Calculated maximum zone-centre phonon frequency without LO shift, effective hole mass and density for crystals of space group I-4m2

The table lists the maximum zone-centre phonon frequency without LO shift, effective hole mass and density of 9 crystals of space group I-4m2. All values were calculated with r2SCAN in the unnamed code.

```
crystal,"max. phonon at Γ, no LO shift (cm⁻¹)",hole mass (mₑ),density (g/cm³)
LuScTa2O8,963,1.543,7.250
ZnPb2Se2S,236,0.577,5.837
Zn3Hg2SeS4,312,0.280,5.925
Al2In3P5,430,0.272,3.904
Be4CdTe5,512,0.343,5.248
Al2CuAsS2,457,0.588,3.587
Si2Ge3Sn,391,0.107,4.611
Mg2Zn2CdS5,396,0.638,3.429
SiGeSn2O8,970,2.740,5.868
```

The density ranges from 3.429 g/cm³ for Mg2Zn2CdS5 to 7.250 g/cm³ for LuScTa2O8. A clear link between density and effective hole mass is not seen here. Nearly equal density does not mean equal effective hole mass here. Zn3Hg2SeS4 has 5.925 g/cm³ and 0.280 mₑ. SiGeSn2O8 has 5.868 g/cm³ and 2.740 mₑ.